**The distance to the site's neighbours and change in volume per atom of point defects in crystals that contain oxygen, calculated**

Listed below are 6 point defects in crystals that contain oxygen with their distance to the site's neighbours and change in volume per atom. All values were calculated with PBEsol, using VASP.

| crystal | crystal structure | defect | mean distance to neighbours (Å) | change in volume (%) |
|---|---|---|---|---|
| Al2O3 | R-3c | 16.7% P | 2.37 | 22.4 |
| Cu2O | Pn-3m | Hg-doped, cell of 24 atoms | 2.43 | 4.0 |
| TiMnNi2O6 | R3 | Co-doped, cell of 40 atoms | 2.02 | 0.2 |
| HgSO4 | Pmn2_1 | 25% In | 2.15 | 3.0 |
| WO3 | P4/ncc | 8.33% N | 1.81 | 1.7 |
| Al4GeO8 | C2/m | Co-doped, cell of 26 atoms | 1.92 | −0.5 |

Of the crystals listed, Al2O3 with 16.7% P has the largest change in volume per atom (22.4 %). The smallest belongs to Co-doped Al4GeO8 (−0.5 %). As a rule, though with exceptions, a crystal with a larger distance to the site's neighbours here also has a larger change in volume per atom. One exception: Hg-doped Cu2O has a larger distance to the site's neighbours than Al2O3 with 16.7% P, 2.43 Å against 2.37 Å, but a smaller change in volume per atom, 4.0 % against 22.4 %.